Using PBE+U as implemented in VASP, we computed the net spin moment per atom outside the frozen 4f shells, band gap on the k-point mesh and volume per atom of 14 crystals of space group Pnma. The table below summarizes these values. A gap below 0.1 eV counts as zero.

```
crystal   net moment per atom, without frozen 4f (μB)  gap on the k-point mesh (eV)  volume per atom (Å³)
TmNiO3                                           0.20                          0.00                 10.67
TbCrO3                                           0.00                          3.12                 11.45
ErVO3                                            0.00                          1.94                 11.46
DyVO3                                            0.00                          1.92                 11.64
NdVO3                                            0.00                          1.87                 12.33
PrFeO3                                           0.00                          2.86                 12.33
NdEuTbO4                                         1.00                          1.36                 15.54
EuTmMnC2                                         1.35                          0.00                 16.30
PrGdReB2                                         1.48                          0.00                 19.78
EuDyCuS3                                         1.17                          1.02                 21.86
EuHo2S4                                          1.00                          1.29                 24.29
GdDyPt                                           2.49                          0.00                 25.73
GdDyAl                                           2.55                          0.00                 26.92
Gd2DyPt                                          3.80                          0.00                 28.49
```

Crystals with a larger net spin moment per atom outside the frozen 4f shells tend to have a smaller band gap on the k-point mesh. Compare EuDyCuS3 with TmNiO3. The net spin moment per atom outside the frozen 4f shells is larger for EuDyCuS3 (1.17 μB against 0.20 μB), but the band gap on the k-point mesh of EuDyCuS3 is larger (1.02 eV against 0.00 eV). The 4 crystals that contain gadolinium have a mean band gap on the k-point mesh of 0.00 eV, while the others average 1.54 eV.